20 fluorine-doped crystals, distance to the site's neighbours and change in volume per atom. All values calculated with PBE in the unnamed plane-wave code.

```
crystal	crystal structure	defect	mean distance to neighbours (Å)	change in volume (%)
Ti3NbAl2C2	P3m1	F-doped, cell of 32 atoms	2.27	0.09
Sc2O3	C2/m	F-doped, cell of 30 atoms	2.31	0.50
LaCuO2	R-3m	F-doped, cell of 32 atoms	1.91	0.60
TaNO	P2_1/c	F-doped, cell of 24 atoms	2.20	0.62
Sr2MgReO6	Fm-3m	F-doped, cell of 40 atoms	2.08	0.63
Ba2ZrNbO6	P4/mmm	F-doped, cell of 40 atoms	2.24	0.74
YTaO4	P2/c	F-doped, cell of 24 atoms	2.18	0.89
Sr2ZrHfO6	I4/m	F-doped, cell of 30 atoms	2.24	0.98
TiO2	C222_1	F-doped, cell of 36 atoms	1.95	1.01
Zr2Ta5C7	R-3m	F-doped, cell of 42 atoms	2.51	1.40
MnAlO3	P-1	F-doped, cell of 30 atoms	2.01	1.59
Mg3AlGaO6	R3m	F-doped, cell of 44 atoms	1.95	1.67
ZrHfSi2O8	I-4	F-doped, cell of 24 atoms	1.72	1.74
BaSr2MgGe2O8	P-3m1	F-doped, cell of 28 atoms	2.22	1.91
Ga3InO6	Cm	F-doped, cell of 30 atoms	2.16	2.28
Si3GeO8	P2/m	F-doped, cell of 48 atoms	1.99	2.55
Ga2O3	C2/m	F-doped, cell of 30 atoms	2.10	2.97
Ba2SrZr2SnO9	Cmmm	F-doped, cell of 30 atoms	2.34	3.18
Ag2O	Pn-3m	F-doped, cell of 24 atoms	2.26	3.32
SiGeO4	Cmmm	F-doped, cell of 24 atoms	2.03	3.96
```

Change in volume per atom ranges from 0.09 % for F-doped Ti3NbAl2C2 to 3.96 % for F-doped SiGeO4. The data show no clear dependence of distance to the site's neighbours on change in volume per atom. Mean change in volume per atom: 2.81 % for the 3 crystals that contain germanium, 1.42 % for the rest.